**Mean nearest-neighbour distance and density across crystals that contain copper**

For 9 crystals that contain copper, I give the mean nearest-neighbour distance and density below. These are calculated values, obtained with PET-OMat-S as implemented in UPET.

```
crystal             mean nearest-neighbour distance (Å)  density (g/cm³)
Cu2SiO4 (I-42m)                                   1.745             4.41
LiGaCuAu (F-43m)                                  2.659             9.67
AlCuAg (Imm2)                                     2.616             7.47
CdCu2GeTe4 (I-42m)                                2.638             5.79
Cu2SnAsP (P4mm)                                   2.525             5.85
LiCu2N2 (I4/mmm)                                  1.931             5.59
CuMo (R-3m)                                       2.669             9.40
TiNbCu4 (Amm2)                                    2.592             7.93
ZnCu (Fd-3m)                                      2.564             8.25
```

The highest density in the table belongs to LiGaCuAu, at 9.67 g/cm³, and the lowest to Cu2SiO4, at 4.41 g/cm³. Where the mean nearest-neighbour distance is larger, the density is usually higher too. I note an exception in CdCu2GeTe4 and ZnCu. The mean nearest-neighbour distance is 2.638 Å for CdCu2GeTe4 and 2.564 Å for ZnCu, and the density is 5.79 g/cm³ and 8.25 g/cm³, so the density of CdCu2GeTe4 is lower. CdCu2GeTe4 and CuMo have nearly the same mean nearest-neighbour distance (2.638 Å and 2.669 Å), but clearly different densities: 5.79 g/cm³ and 9.40 g/cm³.

Caveat: calculations of this kind say nothing about whether all of these crystals can be made, and some have only been described on paper.